**Comparison of density, band gap and volume per atom across crystals that contain hafnium**

For 9 crystals that contain hafnium, the density, band gap and volume per atom were calculated with WC in GPAW. The results follow. The mean atomic mass is not a computed result. It follows from the chemical formula.

```
crystal                    density (g/cm³)  band gap (eV)  volume per atom (Å³)  mean atomic mass (u)
Zr3HfO8 (P-4m2)                       7.30            4.1                11.001                 48.35
Y2Hf2O7 (Fd-3m)                       7.62            3.0                12.814                 58.80
HfAu2 (I4/mmm)                       17.42            0.0                18.193                190.81
HfNbGe4 (F222)                        9.34            0.0                16.642                 93.65
Li8HfO6 (R-3)                         4.05            5.3                 9.014                 22.00
HfInIrRu (F-43m)                     14.79            0.0                16.463                146.65
HfWSi (P3m1)                         12.32            0.0                17.535                130.14
HfSiO4 (P-6m2)                        3.21            5.0                23.306                 45.10
HfGeO3 (cubic perovskite)             7.35            1.4                13.509                 59.82
```

For the 5 entries that contain oxygen, the mean band gap comes to 3.8 eV. For the rest it is 0.0 eV. A higher mean atomic mass generally goes with a smaller band gap.